Computed values of lattice parameter a and longitudinal speed of sound for crystals of space group Pm-3n

Listed below are the calculated lattice parameter a and longitudinal speed of sound of 13 crystals of space group Pm-3n. All values come from PBEsol calculations carried out in VASP 6.6.1.

| crystal | a (Å) | longitudinal speed of sound (km/s) |
|---|---|---|
| Nb3Pt | 5.128 | 5.429 |
| Cr3Sn | 4.731 | 6.355 |
| Nb3Si | 5.059 | 6.365 |
| PtW3 | 4.990 | 4.871 |
| Ta3Au | 5.176 | 4.260 |
| V3Sb | 4.874 | 6.261 |
| Cr3Si | 4.464 | 8.466 |
| Zr3Au | 5.450 | 4.658 |
| W | 5.036 | 5.188 |
| Hf3Ge | 5.363 | 3.824 |
| Al3Pt | 4.939 | 5.160 |
| Cr3Ge | 4.527 | 7.410 |
| V3Si | 4.652 | 6.659 |

The lattice parameter a broadly runs against the longitudinal speed of sound: where the longitudinal speed of sound is higher, the lattice parameter a is mostly smaller. One exception concerns Nb3Pt and PtW3. The longitudinal speed of sound is higher for Nb3Pt (5.429 km/s) than for PtW3 (4.871 km/s), while the lattice parameter a of Nb3Pt, at 5.128 Å, is larger than that of PtW3, at 4.990 Å. For Cr3Si 8.466 km/s, Cr3Ge 7.410 km/s, Cr3Sn 6.355 km/s, where one element is replaced by the next one down its group, the longitudinal speed of sound decreases at each step.